We calculated Young's modulus, elastic constant C44 and elastic constant C12 for 13 crystals that contain bismuth with SevenNet-0, using SevenNet, and put the results in the table below.

```
crystal,Young's modulus (GPa),C44 (GPa),C12 (GPa)
CoRuBi2O6 (P4/mmm),49,7.2,124.4
Ti2RuBiO6 (R3),88,36.1,109.8
Ga6BiPO14 (R3m),109,41.6,104.8
GaFe6Bi (P-6m2),68,21.6,90.8
LuPtBi (P4_2/mmc),59,17.4,82.7
Ba2NbBiO6 (P4/mmm),130,33.7,65.7
LiBi (P4/mmm),24,8.0,42.5
Al3Ga2BiAs4 (R3m),62,20.8,40.5
PbBi (P4/mmm),15,6.7,39.1
Na6BiP (P-6m2),18,7.4,19.9
Sr4BiSb (I4mm),25,8.8,17.6
KBa4Bi3O (I4/mcm),31,12.1,17.4
NaBi (P4/mmm),21,4.7,13.9
```

There's a general trend here: the higher the Young's modulus, the higher the elastic constant C44, more or less. One exception is CoRuBi2O6 against LiBi: CoRuBi2O6 has the higher Young's modulus (49 GPa versus 24 GPa), but its elastic constant C44 is lower, 7.2 GPa versus 8.0 GPa.